Calculations with PBEsol in Quantum ESPRESSO gave formation energy and band gap for 6 crystals that contain aluminium, as tabulated below.

```
crystal,structure,formation energy (eV/atom),band gap (eV)
Al2In2AsN3,Cm,-0.4372,0.000
Al5Ag2IrRu,Pmm2,0.1356,0.000
Zn2Al3,C2/m,0.0273,0.000
Y3AlN4,R-3m,-1.6024,0.276
AlIn2N3,Cm,-0.4531,0.514
NbAlO4,P2_12_12,-2.8361,2.287
```

Crystals with a higher formation energy mostly have a smaller band gap. AlIn2N3 and Y3AlN4 run against this tendency. AlIn2N3 has the higher formation energy, -0.4531 eV/atom against -1.6024 eV/atom, yet its band gap is larger: 0.514 eV against 0.276 eV.

Band gaps from PBEsol are typically underestimated relative to measurement.